The following change in volume per atom and distance to the site's neighbours of 12 point defects in crystals that contain silicon were calculated with the unnamed code at the PBE level.

| crystal | crystal structure | defect | change in volume (%) | mean distance to neighbours (Å) |
|---|---|---|---|---|
| WSiO4 | I-4m2 | Al-doped, cell of 24 atoms | 6.387 | 1.76 |
| CoPtSi4 | R-3m | Al-doped, cell of 24 atoms | 4.515 | 2.56 |
| HfTiSi2Ge2 | F222 | 8.33% Sn | 1.864 | 2.90 |
| V3Co2NiSi3 | P3m1 | Zn-doped, cell of 36 atoms | 1.327 | 2.48 |
| Si5GeN8 | I-4 | Al-doped, cell of 56 atoms | 0.746 | 1.89 |
| NbSiC2 | P3m1 | Sc-doped, cell of 32 atoms | 0.623 | 2.15 |
| Si2GeO6 | C2 | 4.17% N | 0.578 | 1.78 |
| NiPdSiGe | Pmn2_1 | Al-doped, cell of 32 atoms | 0.311 | 2.60 |
| Ni4SiGe3 | Pm | 8.33% Al | -0.251 | 2.45 |
| Si | diamond | 6.25% P | -1.349 | 2.37 |
| Si2Ge | Cm | 12.5% P | -1.394 | 2.38 |
| SiGe4Sn3 | P-43m | Ga-doped, cell of 32 atoms | -1.434 | 2.50 |

Sorting by change in volume per atom does not bring the distances to the site's neighbours into any clear order. Among these crystals, the largest change in volume per atom belongs to Al-doped WSiO4 and the smallest change in volume per atom to Ga-doped SiGe4Sn3.